**Comparing densities of states near the Fermi level across crystals that contain zirconium**

In this section we compare 16 crystals that contain zirconium. With SCAN in VASP, we calculate their densities of states near the Fermi level, which the table lists. For the geometry, we rely on a prior relaxation with PBEsol. The mean atomic mass does not come from the calculations. It follows directly from the chemical formula.

```
crystal     structure  DOS within 0.2 eV of the Fermi level (states/eV per atom)  mean atomic mass (u)
ZrHf2CN2         I4mm                                                      0.229                 81.37
MgZrH3           Cmcm                                                      0.243                 23.71
ZrPtSi2        Pmn2_1                                                      0.249                 85.62
ZrTiSiGe           Pm                                                      0.257                 59.95
ZrWTe8           P422                                                      0.260                129.59
Zr2NbCN2         I4mm                                                      0.295                 52.56
Zr4AlInN2       P-6m2                                                      0.362                 66.84
Zr3TiN4         Pm-3m                                                      0.375                 47.20
ZrTiGe2          Pmmn                                                      0.375                 71.09
ZrNb2N3         P-3m1                                                      0.426                 53.18
ZrTiMoN3         I4mm                                                      0.450                 46.18
SrZrFe4Ge4       C2/m                                                      0.502                 69.27
ZrRuBi          P-62m                                                      0.611                133.76
Zr3CN             R3m                                                      0.646                 59.94
ZrN           WC type                                                      0.723                 52.62
ZrCu               Cm                                                      0.915                 77.39
```

We find no clear connection between the density of states near the Fermi level and the mean atomic mass of these crystals. The density of states near the Fermi level ranges from 0.229 states/eV per atom for ZrHf2CN2 up to 0.915 states/eV per atom for ZrCu.